**Crystals that contain platinum: volume per atom, formation energy and density**

I used VASP 6.6.1 with PBEsol to calculate the volume per atom, formation energy and density of 11 crystals that contain platinum, and the table lists the results. The mean atomic mass is fixed by the formula of each crystal and is therefore not a calculated result.

| crystal | volume per atom (Å³) | formation energy (eV/atom) | mean atomic mass (u) | density (g/cm³) |
|---|---|---|---|---|
| Ta6AlPt (P-4m2) | 16.97 | -0.293 | 163.47 | 16.0 |
| Ag2Au3Pt5 (P1) | 15.85 | 0.038 | 178.21 | 18.7 |
| PdPt3Si2Ge2 (Pm) | 15.48 | -0.617 | 111.64 | 12.0 |
| Ni3Pt2Si3Ge2 (P3m1) | 15.02 | -0.144 | 79.58 | 8.8 |
| PtRu2 (P6_3/mmc) | 13.93 | 0.021 | 132.41 | 15.8 |
| NiPtGe (Pm) | 13.58 | -0.367 | 108.80 | 13.3 |
| Al6NiPt3Ru2 (Cm) | 13.42 | -0.864 | 84.00 | 10.4 |
| MnFeNi5Pt (Imma) | 11.41 | -0.130 | 74.92 | 10.9 |
| CoNi9Pt2 (P4/mmm) | 11.25 | -0.039 | 81.44 | 12.0 |
| Co3Ni7PdPt (Pmmm) | 11.24 | 0.038 | 74.10 | 10.9 |
| Fe3PtB2 (Fmm2) | 9.66 | -0.254 | 64.04 | 11.0 |

The volume per atom is largest for Ta6AlPt and smallest for Fe3PtB2, with values of 16.97 Å³ and 9.66 Å³. Where one crystal has a higher mean atomic mass than another, its volume per atom is in most cases larger too. The tendency does not hold for NiPtGe and Ni3Pt2Si3Ge2. The mean atomic mass is 108.80 u for NiPtGe and 79.58 u for Ni3Pt2Si3Ge2, so it is higher for NiPtGe, whereas the volume per atom of NiPtGe (13.58 Å³) is smaller than that of Ni3Pt2Si3Ge2 (15.02 Å³). Whether each of these crystals can actually be made is not shown by such calculations. Some are known only on paper.